Listed below are 9 crystals with the cubic Laves structure with their elastic constant C11, mean nearest-neighbour distance, minimum optical phonon frequency and Poisson's ratio. All values were calculated with PBEsol, using VASP 6.6.1.

| crystal | C11 (GPa) | mean nearest-neighbour distance (Å) | min. optical phonon at Γ (cm⁻¹) | Poisson's ratio |
|---|---|---|---|---|
| ZrCr2 | 264.47 | 2.635 | 188.50 | 0.3711 |
| SrPd2 | 135.62 | 2.909 | 83.26 | 0.3249 |
| HfZn2 | 208.22 | 2.704 | 91.31 | 0.2842 |
| YAl2 | 182.27 | 2.919 | 159.11 | 0.1985 |
| MgRu2 | 196.52 | 2.694 | −93.28 | 0.4144 |
| HfW2 | 349.98 | 2.820 | 131.61 | 0.3175 |
| LaAl2 | 146.57 | 3.014 | 106.90 | 0.2236 |
| TaFe2 | 319.17 | 2.506 | 133.59 | 0.2666 |
| BaAl2 | 90.47 | 3.138 | 96.28 | 0.2095 |

At the top of the range in elastic constant C11 stands HfW2, with 349.98 GPa. At the bottom stands BaAl2, with 90.47 GPa. Crystals with a larger mean nearest-neighbour distance mostly have a lower elastic constant C11. HfW2 and ZrCr2 are an exception. The mean nearest-neighbour distance of HfW2, 2.820 Å, exceeds that of ZrCr2, 2.635 Å, yet the elastic constant C11 of HfW2 is higher: 349.98 GPa against 264.47 GPa. Imaginary frequencies are given as negative numbers in the table. One such value is enough to show the structure is unstable in this form.